Each row gives the calculated electron affinity, net spin moment per atom and ionisation energy for one of 6 films with (110) faces. The calculations used PBE, run in the unnamed code.

| crystal | crystal structure | film | electron affinity (eV) | net moment per atom (μB) | ionisation energy (eV) |
|---|---|---|---|---|---|
| Na5La3Dy2O10(110) | – | 8 Å, Dy at the surface | 2.458 | 0.50 | 2.874 |
| Cs2TlMoF6(110) | Fm-3m | 10.1 Å | 2.364 | 0.30 | 3.051 |
| K2MgMnF6(110) | C2/m | 6.2 Å | 1.690 | 0.50 | 3.844 |
| Cs3CoF6(110) | Fm-3m | 6.8 Å | 4.107 | 0.40 | 4.477 |
| HfVO4(110) | – | 7 Å, O at the surface | 4.675 | 0.17 | 4.748 |
| Cu2P2O7(110) | C2/m | 10.4 Å | 6.559 | 0.18 | 6.611 |

Crystals with a larger net spin moment per atom tend to have a smaller electron affinity. Na5La3Dy2O10(110) and Cs2TlMoF6(110) depart from this. Na5La3Dy2O10(110) has the larger net spin moment per atom (0.50 μB against 0.30 μB), yet its electron affinity is larger (2.458 eV against 2.364 eV).